The table lists the mean nearest-neighbour distance, maximum zone-centre phonon frequency without LO shift, minimum optical phonon frequency and minimum direct gap of 7 crystals that contain oxygen, calculated with vdW-DF-C09 in SIESTA.

\begin{tabular}{lrrrrr}
\hline
crystal & structure & mean nearest-neighbour distance (Å) & max. phonon at Γ, no LO shift (cm⁻¹) & min. optical phonon at Γ (cm⁻¹) & minimum direct gap (eV) \\
\hline
WO3 & ReO3 type & 1.91 & 590.7 & -249.2 & 1.56 \\
MgZn2O3 & I-4m2 & 1.98 & 599.4 & 110.0 & 1.53 \\
InOF & Fddd & 2.16 & 603.0 & -93.5 & 1.28 \\
Cu2O & Pn-3m & 1.84 & 656.7 & 77.9 & 0.51 \\
Li2O & Pn-3m & 1.82 & 734.3 & -108.8 & 3.03 \\
ZrHfPb2O6 & P4mm & 2.15 & 799.4 & -104.7 & 2.34 \\
WO3 & P4/ncc & 1.84 & 1052.8 & -63.1 & 1.11 \\
\hline
\end{tabular}

Li2O has the largest minimum direct gap (3.03 eV), while Cu2O has the smallest minimum direct gap (0.51 eV). Where the minimum optical phonon frequency is higher, the minimum direct gap is mostly smaller. Compare MgZn2O3 with WO3 (P4/ncc): the minimum optical phonon frequency is 110.0 cm⁻¹ against -63.1 cm⁻¹, so higher for MgZn2O3, while the minimum direct gap of MgZn2O3 is larger, 1.53 eV against 1.11 eV. Negative entries in the phonon table denote imaginary frequencies, which indicate that the structure is not stable in this form.